**Volume per atom and net spin moment per atom of crystals that contain selenium**

The table lists the volume per atom and net spin moment per atom of 17 crystals that contain selenium, calculated with PBE+D3(BJ) in VASP.

```
crystal,volume per atom (Å³),net moment per atom (μB)
Nb2Re2Se3S5 (P3m1),18.693,0.032
VAlSe2S2 (P2/m),19.150,0.051
VInSe4 (P2/m),22.049,0.068
VSn4SeS9 (P3m1),21.677,0.068
VSn3Se4S4 (P-3m1),22.466,0.089
VInSe2S2 (P-6m2),20.041,0.103
VSnSe2S2 (Pm),21.322,0.128
VSnSe4 (C2/m),22.297,0.133
VWSe4 (P-3m1),19.545,0.144
VSe2 (R-3m),19.213,0.147
VPtTe2Se2 (Pm),21.908,0.173
VSbSe4 (P6_3/mmc),22.051,0.175
HfVSe4 (P-3m1),21.522,0.178
VSeS (P6_3mc),17.813,0.264
V4Se7S (P3m1),18.537,0.269
VSeBrCl (Imm2),23.345,0.273
Fe4Te3Se (P4mm),19.576,0.975
```

At 0.975 μB, the net spin moment per atom of Fe4Te3Se is the largest in the table. At 0.032 μB, that of Nb2Re2Se3S5 is the smallest. The volume per atom does not follow the net spin moment per atom in any clear way here. The net spin moment per atom hardly differs between V4Se7S (0.269 μB) and VSeBrCl (0.273 μB), while the volume per atom does (18.537 Å³ against 23.345 Å³).

Whether each of these crystals can actually be made is not shown by such calculations, and some are known only on paper.